Calculated band gap, electron affinity and ionisation energy of films that contain oxygen

Calculated values of band gap, electron affinity and ionisation energy for 9 films that contain oxygen follow. Method: HSE03. Program: the unnamed code. The structures used here are those relaxed with PBE.

| crystal | crystal structure | film | band gap (eV) | electron affinity (eV) | ionisation energy (eV) |
|---|---|---|---|---|---|
| CO2(001) | P4_12_12 | 9.9 Å | 7.4 | 3.0 | 10.42 |
| TiWO5(100) | Pmn2_1 | 5.7 Å | 2.9 | 5.1 | 8.00 |
| ScTaO4(010) | C2/c | 16.2 Å | 4.9 | 2.6 | 7.51 |
| NaNbO3(10-11) | R-3 | 17.9 Å | 5.1 | 2.4 | 7.47 |
| SrTiO3(100) | I4/mcm | 11.1 Å | 3.8 | 3.3 | 7.04 |
| TiNiO3(0001) | R-3 | 9.2 Å | 3.4 | 3.1 | 6.53 |
| Sr2ZrSnO6(100) | P4/mbm | 5.8 Å | 3.9 | 2.4 | 6.30 |
| CaZn2CdO4(110) | – | 9 Å, Ca at the surface | 1.4 | 3.1 | 4.53 |
| Ba2MnO3(001) | C2/c | 19.0 Å | 1.7 | 1.3 | 3.02 |

A larger band gap tends to go with a higher ionisation energy. Sr2ZrSnO6(100) and TiWO5(100) run against the tendency. Sr2ZrSnO6(100) has the larger band gap, 3.9 eV against 2.9 eV, yet the lower ionisation energy, 6.30 eV against 8.00 eV.